## Crystals that contain boron, computed band gaps

Calculated band gaps for 16 crystals that contain boron follow. Method: PBE, program: GPAW with local orbitals. Structures were relaxed beforehand with PBEsol. Mean atomic mass is not a calculated result. It follows from the formula.

```
crystal      structure  mean atomic mass (u)  band gap (eV)
AlIn2BAs4         P3m1                  70.9           0.00
InBN2            P-4m2                  38.4           0.88
GaBP2            P-4m2                  35.6           0.47
BP           NiAs type                  20.9           0.00
VBS4               I-4                  31.7           0.55
Al2BAs3           Imm2                  48.3           0.74
BP            wurtzite                  20.9           1.11
In2B2AsP3           Pm                  52.4           0.00
B4Sb3P              Cm                  54.9           0.43
KBe2BO3F2          R32                  17.1           6.29
OsB2              Pmmn                  70.6           0.00
GaInBP3           P3m1                  48.0           0.28
GaBSbP3           P3m1                  49.2           0.00
BN         zinc blende                  12.4           4.52
AlGaBP3           P3m1                  33.4           0.96
BP         zinc blende                  20.9           1.36
```

The table shows mean atomic mass falling as band gap rises. Crystals with a larger band gap mostly have a lower mean atomic mass. Al2BAs3 and BP (NiAs type) break the pattern. Band gap: 0.74 eV for Al2BAs3, 0.00 eV for BP (NiAs type). Mean atomic mass: 48.3 u for Al2BAs3, 20.9 u for BP (NiAs type), so the mean atomic mass of Al2BAs3 is higher.

PBE tends to give band gaps below the measured values. Calculations of this kind leave open whether each crystal can be made. Some of them exist only on paper.